The table lists the maximum gap near the Fermi level and maximum shift of a host atom of 10 point defects in crystals that contain zinc. All values were calculated with LDA in VASP.

```
crystal     crystal structure                                                                              defect  max. gap near the Fermi level (eV)  max. shift of a host atom (Å)
Zn3CdSe3S                 R3m                                                   Li interstitial, cell of 33 atoms                                 1.1                          0.198
InGaZnO4                  R3m                                                 Ga-on-Zn antisite, cell of 28 atoms                                 1.4                          0.096
Mg3Zn2CdO6               P3m1                                 O vacancy (next to 1 Mg and 3 Zn), cell of 35 atoms                                 0.6                          0.160
Zn2BeS3                  P3m1                                                   Be interstitial, cell of 25 atoms                                 0.9                          1.050
ScZnInO4                  R3m                                 O vacancy (next to 1 Sc and 3 Zn), cell of 27 atoms                                 1.1                          0.156
ZnS               zinc blende                                                   Zn interstitial, cell of 33 atoms                                 1.5                          0.234
MgZnO2                  P-4m2                                                    H interstitial, cell of 33 atoms                                 1.9                          0.282
ZnAl2O4                spinel                                                 Al-on-Zn antisite, cell of 28 atoms                                 4.2                          0.118
ZnO                  P4_2/mnm                                                         O vacancy, cell of 31 atoms                                 1.9                          0.238
MgZn2S3                  P3m1  Zn vacancy (site 2 of 2), +1% biaxial strain in the (0001) plane, cell of 23 atoms                                 2.3                          0.111
```

The maximum gap near the Fermi level is largest for the Al-on-Zn antisite in ZnAl2O4, with 4.2 eV. It is smallest for the O vacancy in Mg3Zn2CdO6, with 0.6 eV. Knowing the maximum shift of a host atom of a crystal in this table says little about its maximum gap near the Fermi level.